### Calculated maximum atomic spin moment, mean nearest-neighbour distance and formation energy for crystals of space group Pm

The following data cover 7 crystals of space group Pm. For each, the table gives the maximum atomic spin moment, mean nearest-neighbour distance and formation energy, calculated with PBEsol in VASP 6.6.1.

```
crystal	max. spin moment of an atom (μB)	mean nearest-neighbour distance (Å)	formation energy (eV/atom)
CoCu4Ag	1.389	2.51	0.16
TiV3Pd4Si4	0.792	2.42	-0.65
Al7CoNi4Pt2	0.384	2.49	-0.74
Mg3Cu5O8	0.385	1.94	-1.27
ZnCd2CuGe2O8	0.565	1.98	-1.32
V3AlO6	2.054	1.91	-2.42
Ta2NbVO8	1.829	1.96	-2.67
```

As a rule, crystals with a larger mean nearest-neighbour distance also have a higher formation energy, though the tendency is not strict. Compare Al7CoNi4Pt2 with TiV3Pd4Si4: the mean nearest-neighbour distance of Al7CoNi4Pt2 is larger (2.49 Å against 2.42 Å), while its formation energy is lower (−0.74 eV/atom against −0.65 eV/atom). This runs against the tendency. The formation energy ranges from −2.67 eV/atom for Ta2NbVO8 to 0.16 eV/atom for CoCu4Ag.

These results do not tell us whether every crystal here can be made. A few of them exist only on paper.